### Calculated minimum direct gaps of crystals of space group P3m1

Calculations with PBEsol+D3(BJ) in SIESTA 5.4.2 gave the minimum direct gaps shown here. The set covers 8 crystals of space group P3m1. The crystal structures were relaxed beforehand with PBE. The mean atomic mass was not computed in these runs. It is set by the composition.

| crystal | mean atomic mass (u) | minimum direct gap (eV) |
|---|---|---|
| MgZn3Se2S2 | 55.3 | 1.5 |
| MgZn3O4 | 35.6 | 1.2 |
| Zn3Se2S | 64.4 | 1.4 |
| Al3GaIn2N6 | 38.7 | 1.1 |
| B2SbAs | 54.6 | 1.1 |
| MgZn2CdO4 | 41.4 | 0.5 |
| Si7SnC8 | 25.7 | 2.4 |
| Zn5CdSeS5 | 56.5 | 1.3 |

The minimum direct gap spans from 0.5 eV for MgZn2CdO4 to 2.4 eV for Si7SnC8. The mean atomic mass and the minimum direct gap show no clear relation in this table.

Calculations of this kind do not show whether all of these crystals can be made. Some of them exist only on paper.